# Results for point defects in crystals that contain oxygen: gap between filled and empty levels and maximum atomic spin moment

For 14 point defects in crystals that contain oxygen, the gap between filled and empty levels and maximum atomic spin moment were calculated with PBEsol0. The calculations were performed with VASP 6.6.1, and the results are collected in the table. Prior to these calculations, all structures had been relaxed with PBEsol.

\begin{tabular}{lrrrr}
\hline
crystal & crystal structure & defect & gap between filled and empty levels (eV) & max. spin moment of an atom (μB) \\
\hline
ZrGeO4 & I4\_1/a & Ga-doped, cell of 24 atoms & 0.000 & 0.1 \\
In2O3 & R-3c & Zn-doped, cell of 30 atoms & 0.000 & 0.2 \\
Na3ClO & Pm-3m & 25\% P & 0.000 & 0.4 \\
Mg3ZnO4 & R-3m & Zn vacancy, cell of 31 atoms & 0.000 & 0.3 \\
CaMgO2 & R-3m & Mg vacancy, cell of 27 atoms & 0.000 & 0.3 \\
CdO & wurtzite & Cd vacancy, −1\% biaxial strain in the (0001) plane, cell of 35 atoms & 1.415 & 0.4 \\
ZrHfO4 & Pc & Cu-doped, cell of 24 atoms & 1.696 & 0.4 \\
HfO2 & P2\_1/c & 25\% Cu & 1.885 & 0.4 \\
Ti3SiO8 & P-4m2 & As-doped, cell of 24 atoms & 2.072 & 0.4 \\
BaSrMgTeO6 & F-43m & 8.33\% N & 2.513 & 0.6 \\
Mg3CdO4 & P4/mmm & Fe-doped, −2\% biaxial strain in the (001) plane, cell of 32 atoms & 2.749 & 3.7 \\
MgZn2O3 & P3m1 & Cu-doped, cell of 36 atoms & 2.982 & 0.8 \\
ScInSi2O7 & C2 & N-doped, cell of 33 atoms & 3.421 & 0.6 \\
TiSi2O6 & C2 & V-doped, cell of 36 atoms & 3.625 & 0.9 \\
\hline
\end{tabular}

When the crystals are divided according to whether they contain silicon, the mean gap between filled and empty levels is 3.039 eV for the 3 that do and 1.204 eV for those that do not. The gaps between filled and empty levels and maximum atomic spin moments in the table are broadly correlated: crystals with a larger gap between filled and empty levels mostly show a larger maximum atomic spin moment. One deviation from the trend is found when N-doped ScInSi2O7 is compared with Fe-doped Mg3CdO4: with a larger gap between filled and empty levels (3.421 eV against 2.749 eV), N-doped ScInSi2O7 nevertheless has a maximum atomic spin moment that is smaller (0.6 μB against 3.7 μB).